Data for crystals that contain silicon: calculated mean nearest-neighbour distance and band gap

The following data cover 7 crystals that contain silicon. For each, the table gives the mean nearest-neighbour distance and band gap, calculated with mBEEF in VASP.

\begin{tabular}{lrrr}
\hline
crystal & structure & mean nearest-neighbour distance (Å) & band gap (eV) \\
\hline
SiO2 & P4\_12\_12 & 1.60 & 6.283 \\
Hf2SiGeO8 & I-4m2 & 1.75 & 5.745 \\
ZnSiAs2 & I-42d & 2.39 & 1.641 \\
SiGe3 & P-4m2 & 2.42 & 0.789 \\
CdSiSbAs & I2\_12\_12\_1 & 2.51 & 0.620 \\
ZrHfTi2Si4 & Pm & 2.51 & 0.000 \\
Nb5Si3 & P6\_3/mcm & 2.59 & 0.000 \\
\hline
\end{tabular}

Broadly, the band gap moves against the mean nearest-neighbour distance: a larger mean nearest-neighbour distance mostly goes with a smaller band gap.